Surface energy, mean nearest-neighbour distance and work function of selected films with (100) faces

Calculated values of surface energy, mean nearest-neighbour distance and work function are tabulated for 6 films with (100) faces. The method is PBE and the program VASP.

\begin{tabular}{lrrrrr}
\hline
crystal & crystal structure & film & surface energy (J/m²) & mean nearest-neighbour distance (Å) & work function (eV) \\
\hline
FeCoNi(100) & Imm2 & 6.2 Å & 2.284 & 2.3975 & 4.327 \\
NiRuSi2(100) & P2\_1 & 13.8 Å & 1.829 & 2.3787 & 4.364 \\
ErNiRuSi2(100) & I-4m2 & 4.0 Å & 1.749 & 2.4113 & 4.231 \\
ZrSiS(100) & P4/nmm & 16.0 Å & 1.569 & 2.5822 & 4.549 \\
AlCu3(100) & Pmmn & 8.5 Å & 1.287 & 2.5776 & 4.758 \\
TaTe4(100) & P4/mcc & 6.6 Å & 0.096 & 2.8925 & 4.767 \\
\hline
\end{tabular}

At 2.284 J/m², the surface energy of FeCoNi(100) is the highest in the table. That of TaTe4(100), 0.096 J/m², is the lowest. Where the surface energy is higher, the mean nearest-neighbour distance is mostly smaller. The tendency does not hold for FeCoNi(100) and NiRuSi2(100). Although FeCoNi(100) has the higher surface energy of the two (2.284 J/m², 1.829 J/m²), its mean nearest-neighbour distance of 2.3975 Å is larger than the 2.3787 Å of NiRuSi2(100).